### Table of Drude plasma energy, electron mean free path at 300 K, c-axis phonon-limited resistivity at 300 K and mean nearest-neighbour distance for crystals of two elements

For 9 crystals of two elements, we calculated the Drude plasma energy, electron mean free path at 300 K, c-axis phonon-limited resistivity at 300 K and mean nearest-neighbour distance with PBEsol, using the unnamed code. The results are collected in the table.

```json
[
  {"crystal": "AgRh3", "structure": "P4/mmm", "Drude plasma energy (eV)": 6.44, "electron mean free path at 300 K (nm)": 10, "c-axis phonon-limited resistivity at 300 K (μΩ cm)": 8.4, "mean nearest-neighbour distance (Å)": 2.6530},
  {"crystal": "Cu3Au", "structure": "I4/mmm", "Drude plasma energy (eV)": 8.02, "electron mean free path at 300 K (nm)": 33, "c-axis phonon-limited resistivity at 300 K (μΩ cm)": 2.3, "mean nearest-neighbour distance (Å)": 2.6265},
  {"crystal": "Ta2W", "structure": "P-3m1", "Drude plasma energy (eV)": 7.24, "electron mean free path at 300 K (nm)": 7, "c-axis phonon-limited resistivity at 300 K (μΩ cm)": 11.2, "mean nearest-neighbour distance (Å)": 2.7795},
  {"crystal": "Zr3In", "structure": "I4/mmm", "Drude plasma energy (eV)": 3.91, "electron mean free path at 300 K (nm)": 3, "c-axis phonon-limited resistivity at 300 K (μΩ cm)": 88.7, "mean nearest-neighbour distance (Å)": 3.0604},
  {"crystal": "Ta2P3", "structure": "P-6m2", "Drude plasma energy (eV)": 3.17, "electron mean free path at 300 K (nm)": 4, "c-axis phonon-limited resistivity at 300 K (μΩ cm)": 64.9, "mean nearest-neighbour distance (Å)": 2.3561},
  {"crystal": "Rh5Mo", "structure": "P-62m", "Drude plasma energy (eV)": 5.30, "electron mean free path at 300 K (nm)": 6, "c-axis phonon-limited resistivity at 300 K (μΩ cm)": 11.5, "mean nearest-neighbour distance (Å)": 2.6627},
  {"crystal": "Ta3Nb2", "structure": "I4/mmm", "Drude plasma energy (eV)": 8.60, "electron mean free path at 300 K (nm)": 3, "c-axis phonon-limited resistivity at 300 K (μΩ cm)": 16.6, "mean nearest-neighbour distance (Å)": 2.8350},
  {"crystal": "Hf2Cu", "structure": "I4/mmm", "Drude plasma energy (eV)": 3.71, "electron mean free path at 300 K (nm)": 8, "c-axis phonon-limited resistivity at 300 K (μΩ cm)": 30.1, "mean nearest-neighbour distance (Å)": 2.8055},
  {"crystal": "V3Mo2", "structure": "R-3m", "Drude plasma energy (eV)": 5.84, "electron mean free path at 300 K (nm)": 7, "c-axis phonon-limited resistivity at 300 K (μΩ cm)": 11.5, "mean nearest-neighbour distance (Å)": 2.5862}
]
```

If you compare the c-axis phonon-limited resistivity at 300 K and the Drude plasma energy column, you will see that a higher c-axis phonon-limited resistivity at 300 K mostly goes with a lower Drude plasma energy. One exception is Ta3Nb2, whose c-axis phonon-limited resistivity at 300 K of 16.6 μΩ cm is higher than the 8.4 μΩ cm of AgRh3, whilst its Drude plasma energy, 8.60 eV, is higher than 6.44 eV.